The density of states near the Fermi level, volume per atom and Fermi velocity of 6 crystals of three elements were calculated with PBE. The program was VASP. The results are in the table.

```
crystal  structure  DOS within 0.2 eV of the Fermi level (states/eV per atom)  volume per atom (Å³)  mean Fermi velocity (×10⁵ m/s)
NbCo2Ni     P4/mmm                                                       1.34                  12.6                           2.470
NiCu2Pt       P3m1                                                       0.99                  12.9                           3.202
TiTaRu2       P2/m                                                       0.88                  15.8                           4.711
FeNiPt        Imm2                                                       0.82                  13.0                           3.411
MnCrTe2     P4/mmm                                                       0.51                  23.6                           5.654
Cu2AgSn    Heusler                                                       0.22                  16.3                          11.825
```

Of all the crystals, MnCrTe2 has the largest volume per atom. It is 23.6 Å³. At the other end stands NbCo2Ni, with 12.6 Å³. Crystals with a higher Fermi velocity mostly have a larger volume per atom as well. Compare Cu2AgSn and MnCrTe2. The Fermi velocity is higher for Cu2AgSn, 11.825 ×10⁵ m/s against 5.654 ×10⁵ m/s. Still, the volume per atom of Cu2AgSn is smaller, 16.3 Å³ against 23.6 Å³.